**A survey of densities of states near the Fermi level in crystals of space group P4/mmm**

Calculations with LDA in PySCF 2.15.1 supplied the densities of states near the Fermi level for the 17 crystals of space group P4/mmm listed here. The atomic positions and cell shapes come from a prior relaxation at the r2SCAN level. Unlike the other columns, the mean atomic mass was not calculated but derived from each formula.

```json
[
  {"crystal": "Li5TiAs2N", "DOS within 0.2 eV of the Fermi level (states/eV per atom)": 0.16, "mean atomic mass (u)": 27.38},
  {"crystal": "BaSrNb2O6", "DOS within 0.2 eV of the Fermi level (states/eV per atom)": 0.25, "mean atomic mass (u)": 50.68},
  {"crystal": "Pt2WMo", "DOS within 0.2 eV of the Fermi level (states/eV per atom)": 0.81, "mean atomic mass (u)": 167.49},
  {"crystal": "Ta3Ru", "DOS within 0.2 eV of the Fermi level (states/eV per atom)": 0.44, "mean atomic mass (u)": 160.98},
  {"crystal": "Li5MoAs2N", "DOS within 0.2 eV of the Fermi level (states/eV per atom)": 0.42, "mean atomic mass (u)": 32.72},
  {"crystal": "NbAlRu2", "DOS within 0.2 eV of the Fermi level (states/eV per atom)": 0.32, "mean atomic mass (u)": 80.51},
  {"crystal": "Y2GaInAs4", "DOS within 0.2 eV of the Fermi level (states/eV per atom)": 0.46, "mean atomic mass (u)": 82.76},
  {"crystal": "Sr2TiRuO6", "DOS within 0.2 eV of the Fermi level (states/eV per atom)": 0.39, "mean atomic mass (u)": 42.02},
  {"crystal": "TaNb2AlW4", "DOS within 0.2 eV of the Fermi level (states/eV per atom)": 0.90, "mean atomic mass (u)": 141.14},
  {"crystal": "Rh2WMo", "DOS within 0.2 eV of the Fermi level (states/eV per atom)": 0.48, "mean atomic mass (u)": 121.40},
  {"crystal": "Li5ZrAs2N", "DOS within 0.2 eV of the Fermi level (states/eV per atom)": 0.10, "mean atomic mass (u)": 32.20},
  {"crystal": "BaTaPO2", "DOS within 0.2 eV of the Fermi level (states/eV per atom)": 0.16, "mean atomic mass (u)": 76.25},
  {"crystal": "Li5HfAs2N", "DOS within 0.2 eV of the Fermi level (states/eV per atom)": 0.10, "mean atomic mass (u)": 41.89},
  {"crystal": "Ru2WMo", "DOS within 0.2 eV of the Fermi level (states/eV per atom)": 1.00, "mean atomic mass (u)": 120.48},
  {"crystal": "Cd3SnTe2S2", "DOS within 0.2 eV of the Fermi level (states/eV per atom)": 0.22, "mean atomic mass (u)": 96.91},
  {"crystal": "BaSbPO2", "DOS within 0.2 eV of the Fermi level (states/eV per atom)": 0.48, "mean atomic mass (u)": 64.41},
  {"crystal": "NbAl3Mo4", "DOS within 0.2 eV of the Fermi level (states/eV per atom)": 0.59, "mean atomic mass (u)": 69.71}
]
```

A higher density of states near the Fermi level usually goes along with a higher mean atomic mass, although the pattern is not strict. The trend fails for Li5MoAs2N against BaTaPO2: Li5MoAs2N leads in density of states near the Fermi level (0.42 states/eV per atom against 0.16 states/eV per atom), but its mean atomic mass is lower (32.72 u against 76.25 u). Those 4 crystals that contain tungsten average 0.80 states/eV per atom in density of states near the Fermi level, while the remaining ones average 0.31 states/eV per atom.